## A table of point defects in crystals that contain selenium with their distance to the site's neighbours and change in volume per atom

The following table gives the calculated distance to the site's neighbours and change in volume per atom for each of 8 point defects in crystals that contain selenium. All values were obtained with PET-OMat-S in UPET.

```
crystal	crystal structure	defect	mean distance to neighbours (Å)	change in volume (%)
ZnAlGaSe4	I-4	Ge-doped, cell of 35 atoms	2.45	-0.090
InSe	rock salt	Sb-doped, cell of 32 atoms	2.95	0.254
Y2ZnSe4	spinel	12.5% Zr	2.74	-1.236
Ag8SnSe6	Pmn2_1	Cd-doped, cell of 30 atoms	2.69	0.296
FeSe	NiAs type	25% As	2.51	-3.511
Ga4CdSb4Se	R3m	S-doped, cell of 30 atoms	2.57	-1.191
Zn5SeS4	R3m	Ga-doped, cell of 40 atoms	2.41	0.023
Cd2SeS	P3m1	25% As, −2.4% biaxial strain in the (0001) plane	2.60	0.520
```

Of the crystals in the table, Cd2SeS with 25% As has the largest change in volume per atom, at 0.520 %, and FeSe with 25% As the smallest, at -3.511 %. No consistent connection between the distance to the site's neighbours and the change in volume per atom can be discerned in these data.